## Band gaps of crystals that contain selenium

The table listed the band gaps of 12 crystals that contain selenium, calculated with PBE0@PBE in GPAW. The geometries used here came from an earlier relaxation with PBEsol. The column of mean atomic masses was obtained from the formulas, not from the calculations.

```
crystal      structure  mean atomic mass (u)  band gap (eV)
Rb2Pd3Se4         Fddd                    90           2.54
ZnCdSe2          P-4m2                    84           2.46
CaY4CdSe8        F-43m                    81           2.89
Zn4Se3S             Pm                    66           3.30
RuSe2             Pnnm                    86           1.88
SrSe         rock salt                    83           3.77
In2Se3            Imm2                    93           1.70
Cd3Te2Se            Cm                   112           1.97
BeSe       zinc blende                    44           4.11
OsSbSe          P2_1/c                   130           2.44
MgCdSe2           P3m1                    74           2.94
Zn2SeS           P-4m2                    60           3.46
```

The largest band gap was calculated for BeSe, at 4.11 eV, and the smallest band gap for In2Se3, at 1.70 eV. The table showed a tendency for crystals of larger band gap to have a lower mean atomic mass. The tendency did not hold for SrSe and Zn4Se3S. With a larger band gap (3.77 eV against 3.30 eV), SrSe nevertheless had the higher mean atomic mass of the two (83 u against 66 u).